**Calculated band gap, density, formation energy and mean nearest-neighbour distance for crystals of space group Pm**

The table lists band gap, density, formation energy and mean nearest-neighbour distance for 10 crystals of space group Pm, calculated at the PBE level with Quantum ESPRESSO.

```
crystal	band gap (eV)	density (g/cm³)	formation energy (eV/atom)	mean nearest-neighbour distance (Å)
ZrHfSi2O8	2.52	6.01	-2.858	1.87
Ni3PdGe4	0.00	8.23	-0.321	2.39
Sc3GaTe5Se	0.00	5.02	-1.019	2.75
Si5GeN8	3.93	3.52	-0.905	1.75
Ni3PdSi2Ge2	0.00	7.34	-0.390	2.37
TiTa2VC2	0.00	10.37	-0.612	2.10
Zn5Cd3O8	0.21	5.92	-1.233	2.03
NiPt3Si3Ge	0.00	11.09	-0.560	2.40
Ge5SnN8	1.32	5.25	0.071	1.87
BaSr3Zr4O12	3.57	5.52	-3.292	2.21
```

The mean band gap is 0.00 eV for the 3 crystals that contain nickel and 1.65 eV for all others. A larger band gap generally goes with a smaller mean nearest-neighbour distance across these crystals. Compare BaSr3Zr4O12 with Zn5Cd3O8: the band gap is 3.57 eV against 0.21 eV, while the mean nearest-neighbour distance is 2.21 Å against 2.03 Å, so the mean nearest-neighbour distance of BaSr3Zr4O12 is larger despite its larger band gap. The calculations cover crystals that may never have been made. They do not show which of them can be prepared.